## Bulk modulus, minimum direct gap and elastic constant C33 of crystals that contain lithium

The table below lists the bulk modulus, minimum direct gap and elastic constant C33 of 13 crystals that contain lithium, calculated with WC in SIESTA.

| crystal | bulk modulus (GPa) | minimum direct gap (eV) | C33 (GPa) |
|---|---|---|---|
| CsLi3S2 (P-3m1) | 8.60 | 2.86 | 9 |
| Li4AsH (I4_1/a) | 29.28 | 1.34 | 71 |
| Li3Sb (P6_3/mmc) | 29.59 | 1.74 | 75 |
| Li3As (P6_3/mmc) | 37.97 | 1.70 | 92 |
| CaLiSb (P4/nmm) | 39.04 | 0.85 | 52 |
| Li3P (P6_3/mmc) | 40.46 | 2.13 | 102 |
| NaLiCu2Se2 (P4mm) | 41.64 | 0.37 | 49 |
| BaLi2Se2 (I4/mmm) | 42.11 | 1.61 | 74 |
| Li2ZrF6 (P-31m) | 59.76 | 6.82 | 110 |
| Li2HfF6 (P-31m) | 62.10 | 7.68 | 117 |
| LiBeAs (P4/nmm) | 62.96 | 1.43 | 115 |
| LiBeP (P4/nmm) | 65.89 | 1.56 | 124 |
| LiNbO3 (R3c) | 114.99 | 3.32 | 230 |

As a rule, a higher elastic constant C33 goes with a higher bulk modulus in this table, with some exceptions. This does not hold for Li3Sb and NaLiCu2Se2. Although Li3Sb has a higher elastic constant C33, 75 GPa against 49 GPa, its bulk modulus of 29.59 GPa is lower than the 41.64 GPa of NaLiCu2Se2.

Li3As and BaLi2Se2 go against the tendency as well: Li3As has the higher elastic constant C33 (92 GPa against 74 GPa), yet its bulk modulus of 37.97 GPa is lower than the 42.11 GPa of BaLi2Se2. In the series Li3P 102 GPa, Li3As 92 GPa, Li3Sb 75 GPa, only one element changes, moving down a group of the periodic table, and the elastic constant C33 falls at every step.